**Mean nearest-neighbour distance and surface energy of films that contain indium**

For 10 films that contain indium, the mean nearest-neighbour distance and surface energy given below were obtained from PET-OMat-S+D3(BJ) calculations performed in UPET.

```
crystal             crystal structure    film  mean nearest-neighbour distance (Å)  surface energy (J/m²)
Al2InN3(11-20)                   P3m1   8.1 Å                                 1.89                    1.9
Al2Ga2InSb5(11-20)                R3m   4.4 Å                                 2.66                    0.6
AlGaInP3(010)                      Cm   6.0 Å                                 2.37                    1.0
Sc3InN4(010)                     C2/m   4.9 Å                                 2.17                    3.0
AlInP2(100)                     P-4m2  10.0 Å                                 2.42                    1.0
Sc3In2N5(100)                    C2/m  14.0 Å                                 2.15                    3.2
GaIn4AsP4(010)                     Cm   6.2 Å                                 2.49                    0.8
AlGa2In3N6(10-10)                P31m  15.2 Å                                 1.96                    1.5
GaIn2Sb3(100)                   I-4m2   4.5 Å                                 2.74                    0.5
InSb(11-20)                  wurtzite   9.4 Å                                 2.84                    0.5
```

- Among the entries, the largest mean nearest-neighbour distance belongs to InSb(11-20), at 2.84 Å, and the smallest to Al2InN3(11-20), at 1.89 Å.
- A larger mean nearest-neighbour distance generally goes with a lower surface energy in this set.
- Sc3InN4(010) and AlGa2In3N6(10-10) run counter to this trend. The mean nearest-neighbour distance is 2.17 Å for Sc3InN4(010) and 1.96 Å for AlGa2In3N6(10-10), whereas the surface energy is 3.0 J/m² and 1.5 J/m², so that the surface energy of Sc3InN4(010) is higher despite its larger mean nearest-neighbour distance.
- Likewise, Sc3In2N5(100) has a larger mean nearest-neighbour distance than Al2InN3(11-20) (2.15 Å and 1.89 Å, respectively), while the surface energy of Sc3In2N5(100) (3.2 J/m²) is higher than that of Al2InN3(11-20) (1.9 J/m²).